We calculated the band gap, density and mean nearest-neighbour distance for 14 crystals that contain nitrogen with PBEsol+D3 in SIESTA, and the results are listed below.

| crystal | structure | band gap (eV) | density (g/cm³) | mean nearest-neighbour distance (Å) |
|---|---|---|---|---|
| BN | zinc blende | 4.4 | 3.5 | 1.565 |
| AlGa2In3N6 | Cm | 0.5 | 6.2 | 1.968 |
| SnH5CIBr2N2 | Pm | 1.1 | 3.5 | 1.613 |
| SnH5CI3N2 | Amm2 | 0.3 | 3.9 | 1.690 |
| InN | wurtzite | 0.0 | 6.8 | 2.164 |
| SnH5CBr3N2 | Amm2 | 0.6 | 3.4 | 1.619 |
| Ga3In2N5 | I-4m2 | 0.6 | 6.5 | 2.002 |
| Si2SnN4 | P2_1/m | 2.2 | 4.4 | 1.778 |
| Si3Ge3N8 | Pm | 3.2 | 4.3 | 1.767 |
| Ca2MgZnI2N2 | Cmm2 | 0.6 | 3.9 | 2.267 |
| GaAlN2 | P-4m2 | 3.0 | 4.8 | 1.905 |
| MgBe2N2 | P-3m1 | 4.1 | 3.1 | 1.845 |
| Ga2PN | Cm | 0.0 | 5.0 | 2.075 |
| SnH5CI2BrN2 | Pm | 0.7 | 3.8 | 1.652 |

The density runs from 3.1 g/cm³ for MgBe2N2 up to 6.8 g/cm³ for InN. As a general tendency, the density is higher where the mean nearest-neighbour distance is larger. Ca2MgZnI2N2 and AlGa2In3N6 go against this. With 2.267 Å, Ca2MgZnI2N2 has the larger mean nearest-neighbour distance (for AlGa2In3N6 it is 1.968 Å), but the density of Ca2MgZnI2N2, 3.9 g/cm³, is lower than that of AlGa2In3N6, 6.2 g/cm³.